The table holds calculated density and volume per atom. It covers 10 crystals of space group R3c. The method is PET-OMat-S, and the program is UPET 0.3.1. The column of mean atomic mass comes from the chemical formula alone.

| crystal | density (g/cm³) | volume per atom (Å³) | mean atomic mass (u) |
|---|---|---|---|
| Ag3BiS3 | 6.31 | 23.66 | 90 |
| GaInSe3 | 5.70 | 24.57 | 84 |
| Ag3SbS3 | 5.45 | 23.59 | 77 |
| LaWN3 | 9.22 | 13.14 | 73 |
| Ag3AsS3 | 5.16 | 22.74 | 71 |
| Ag3PS3 | 4.84 | 22.10 | 64 |
| HfZnO3 | 8.17 | 11.87 | 58 |
| CoRuO3 | 6.55 | 10.54 | 42 |
| TiGaO3 | 5.17 | 10.64 | 33 |
| CrFeO3 | 4.96 | 10.43 | 31 |

Crystals with a higher mean atomic mass mostly have a larger volume per atom as well. Ag3BiS3 and GaInSe3 run against this tendency. The mean atomic mass of Ag3BiS3 is higher, at 90 u against 84 u. Yet its volume per atom is smaller, at 23.66 Å³ against 24.57 Å³. The volume per atom ranges from 10.43 Å³ for CrFeO3 to 24.57 Å³ for GaInSe3.